Mean nearest-neighbour distance, density and lattice parameter c for a set of crystals of the NiAs type

This entry covers 6 crystals of the NiAs type. Their mean nearest-neighbour distance, density and lattice parameter c were calculated with revPBE, using SIESTA. The column of mean atomic mass comes from the formula, not from the calculations.

```
crystal  mean atomic mass (u)  mean nearest-neighbour distance (Å)  density (g/cm³)   c (Å)
TaC                     96.48                                 2.29            13.45  5.5721
NbN                     53.46                                 2.22             8.16  5.5962
NiAs                    66.81                                 2.48             7.42  5.0652
LaBi                   173.94                                 3.40             7.37  8.2451
ZrN                     52.62                                 2.34             6.82  5.7129
SiSn                    73.40                                 2.88             5.15  7.0876
```

Where the density is higher, the lattice parameter c is mostly smaller. TaC has a higher density than NiAs, at 13.45 g/cm³ against 7.42 g/cm³. Yet its lattice parameter c is larger, at 5.5721 Å against 5.0652 Å. The largest lattice parameter c here is 8.2451 Å, for LaBi. The smallest is 5.0652 Å, for NiAs. NiAs and LaBi are close in density: 7.42 g/cm³ and 7.37 g/cm³. In lattice parameter c they are far apart: 5.0652 Å and 8.2451 Å.

revPBE tends to overestimate volumes slightly. The calculated densities are correspondingly slightly too low.